**Crystals of space group C2 compared by band gap, mean nearest-neighbour distance and formation energy**

In this section we look at 13 crystals of space group C2, whose band gap, mean nearest-neighbour distance and formation energy were calculated with PBEsol in GPAW and are given in the table below.

| crystal | band gap (eV) | mean nearest-neighbour distance (Å) | formation energy (eV/atom) |
|---|---|---|---|
| Si3SnO8 | 3.5 | 1.6597 | −2.4108 |
| BaLaBiCl8 | 3.1 | 2.8563 | −1.9804 |
| TiC3O8 | 2.5 | 1.4125 | −1.4623 |
| KCrAs2O7 | 1.3 | 1.8190 | −1.4853 |
| LiAgP2S6 | 1.2 | 2.1458 | −0.3911 |
| Li4SiCS6 | 1.0 | 2.0773 | −0.7145 |
| Al3In4As7 | 0.5 | 2.5169 | −0.2956 |
| Ti2GaSeS2 | 0.0 | 2.4731 | −0.9137 |
| Hf2Si3Ge | 0.0 | 2.6437 | −0.5840 |
| In2AgAuSn6 | 0.0 | 2.8462 | −0.0714 |
| TaSiGe | 0.0 | 2.5994 | −0.4354 |
| Tl2CuAgSn4P8 | 0.0 | 2.4288 | 0.0099 |
| TaInAs | 0.0 | 2.6630 | −0.0373 |

Averaging over the 3 crystals that contain oxygen, we obtain a band gap of 2.4 eV, whereas the rest of the table gives 0.6 eV. The table suggests that the formation energy generally runs against the band gap: crystals whose band gap is larger mostly have a formation energy that is lower. The tendency does not hold for LiAgP2S6 and Ti2GaSeS2. With a larger band gap (1.2 eV against 0.0 eV), LiAgP2S6 still has a higher formation energy (−0.3911 eV/atom against −0.9137 eV/atom). The crystals Al3In4As7 and Hf2Si3Ge also go against the tendency. With 0.5 eV against 0.0 eV, Al3In4As7 has the larger band gap of the two, but its formation energy (−0.2956 eV/atom) is higher than the −0.5840 eV/atom of Hf2Si3Ge.